### Calculated change in volume per atom and distance to the site's neighbours of point defects in crystals that contain oxygen

The change in volume per atom and distance to the site's neighbours were calculated for 19 point defects in crystals that contain oxygen. The method is PBE. The program is VASP.

| crystal | crystal structure | defect | change in volume (%) | mean distance to neighbours (Å) |
|---|---|---|---|---|
| Si3Ge2O10 | C2 | Al-doped, cell of 30 atoms | 2.64 | 1.753 |
| SrTi3Pb2O9 | P4mm | 16.7% V | 0.49 | 1.903 |
| CuO | P4_2/mmc | 12.5% N | -0.80 | 1.927 |
| W3MoO12 | Pmm2 | Ta-doped, cell of 32 atoms | 0.92 | 1.947 |
| MgZn3O4 | P3m1 | Fe-doped, cell of 32 atoms | 0.35 | 1.981 |
| ZnO | wurtzite | 5.56% Mg | -0.12 | 1.986 |
| Sr2FeRuO6 | Fm-3m | Ga-doped, cell of 40 atoms | 0.49 | 1.987 |
| MgZn2CdO4 | Cm | Cu-doped, cell of 32 atoms | -0.33 | 2.032 |
| ZrHfNb2O8 | P-4m2 | 12.5% H | -2.17 | 2.042 |
| Al2O3 | R-3c | In-doped, cell of 40 atoms | 3.09 | 2.132 |
| ZnAl2O4 | spinel | Sn-doped, cell of 28 atoms | 5.47 | 2.174 |
| LiNbO3 | R3c | 12.5% Mn | 1.06 | 2.187 |
| Li5TaO5 | C2/m | 10% F | 1.46 | 2.200 |
| Al2Ga2GeO8 | C2/m | Cd-doped, cell of 26 atoms | 4.75 | 2.221 |
| TiHClO | Pmm2 | 12.5% S | -0.44 | 2.285 |
| AlGaO3 | R32 | 16.7% F | 9.99 | 2.310 |
| Cd2SnO4 | Imma | P-doped, cell of 28 atoms | 3.41 | 2.481 |
| LaAgO2 | R-3m | Ba-doped, cell of 28 atoms | 2.20 | 2.669 |
| BaTiO3 | R3m | La-doped, −1.6% biaxial strain in the (0001) plane, cell of 35 atoms | -1.96 | 2.758 |

The distance to the site's neighbours varies without a clear pattern as the change in volume per atom changes. The change in volume per atom ranges from -2.17 % for ZrHfNb2O8 with 12.5% H to 9.99 % for AlGaO3 with 16.7% F. Split the table into the 4 crystals that contain aluminium and the rest. The mean change in volume per atom is 5.83 % for the first group and 0.48 % for the second.